A look at the volume per atom, band gap and formation energy of crystals of space group C2/c

Using SIESTA and vdW-DF-cx, I worked out the volume per atom, band gap and formation energy of 7 crystals of space group C2/c. The results are gathered in the table.

```
crystal  volume per atom (Å³)  band gap (eV)  formation energy (eV/atom)
Li2TiO3                 8.696            2.5                       −2.94
Li2ZrO3                10.178            3.8                       −3.02
Mn2CrO4                10.614            0.3                       −1.85
ZrTa2C3                11.561            0.0                       −0.87
NaSi                   23.648            1.1                       −0.02
MnIrBr6                26.280            0.0                       −0.80
TiIrBr6                26.285            0.0                       −1.10
```

If I sort the table by volume per atom, TiIrBr6 comes out on top at 26.285 Å³ and Li2TiO3 at the bottom at 8.696 Å³. As a rule of thumb, the band gap and the volume per atom pull in opposite directions here: where the band gap is larger, the volume per atom tends to be smaller. The rule does not hold for Li2ZrO3 compared with Li2TiO3. Its band gap is larger (3.8 eV versus 2.5 eV), but its volume per atom is larger (10.178 Å³ versus 8.696 Å³). If I separate the 3 crystals that contain oxygen from the others, their mean volume per atom comes to 9.829 Å³, compared with 21.944 Å³.